## Computed ionisation energy, minimum direct gap and electron affinity of films with (11-20) faces

We calculated ionisation energy, minimum direct gap and electron affinity for 7 films with (11-20) faces. The method was PBEsol+D3(BJ). The program was SIESTA 5.4.2. The results are listed below. Before these calculations, all structures had been relaxed with r2SCAN.

| crystal | crystal structure | film | ionisation energy (eV) | minimum direct gap (eV) | electron affinity (eV) |
|---|---|---|---|---|---|
| MgSiO3(11-20) | R3c | 7.3 Å | 6.6 | 3.589 | 3.03 |
| KIO3(11-20) | R3m | 12.3 Å | 6.0 | 2.925 | 3.04 |
| InCdSbS(11-20) | R3m | 11.0 Å | 4.9 | 0.951 | 3.92 |
| Cd4HgS5(11-20) | R3m | 6.2 Å | 5.7 | 1.748 | 3.92 |
| GaInS3(11-20) | R3c | 9.5 Å | 6.3 | 1.081 | 5.18 |
| AlIn2P2N(11-20) | P3m1 | 7.7 Å | 5.3 | 1.002 | 4.29 |
| Ge(11-20) | P6_3/mmc | 10.0 Å, H-capped | 4.4 | 1.429 | 3.14 |

The electron affinity ranges from 3.03 eV for MgSiO3(11-20) to 5.18 eV for GaInS3(11-20). Where the minimum direct gap is larger, the electron affinity is usually smaller. GaInS3(11-20) and InCdSbS(11-20) run against this tendency. The minimum direct gap of GaInS3(11-20) is larger, at 1.081 eV against 0.951 eV. Yet its electron affinity is larger, at 5.18 eV against 3.92 eV. The 3 crystals that contain indium have a mean electron affinity of 4.46 eV. The others have a mean of 3.28 eV.